Survey of density, lattice parameter a and Fermi velocity in crystals of the NiAs type that contain platinum

This table collects the density, lattice parameter a and Fermi velocity of 6 crystals of the NiAs type that contain platinum. The values come from PBEsol calculations carried out in VASP. The column of mean atomic mass derives from composition alone.

\begin{tabular}{lrrrr}
\hline
crystal & mean atomic mass (u) & density (g/cm³) & a (Å) & mean Fermi velocity (×10⁵ m/s) \\
\hline
AgPt & 151.5 & 16.1 & 2.7700 & 8.48 \\
ZnPt & 130.2 & 13.1 & 3.7413 & 5.42 \\
CuPt & 129.3 & 16.0 & 2.6935 & 7.32 \\
CoPt & 127.0 & 16.1 & 2.6759 & 3.60 \\
PtSi & 111.6 & 11.8 & 3.7054 & 9.00 \\
PtB & 102.9 & 15.8 & 3.6903 & 5.47 \\
\hline
\end{tabular}

The largest lattice parameter a in the table belongs to ZnPt (3.7413 Å), the smallest to CoPt (2.6759 Å). A larger lattice parameter a generally goes with a lower density. An exception is AgPt. With a larger lattice parameter a than CuPt (2.7700 Å and 2.6935 Å), it has the higher density (16.1 g/cm³ and 16.0 g/cm³). PtSi and PtB are close in lattice parameter a, at 3.7054 Å and 3.6903 Å, yet well apart in density, at 11.8 g/cm³ and 15.8 g/cm³.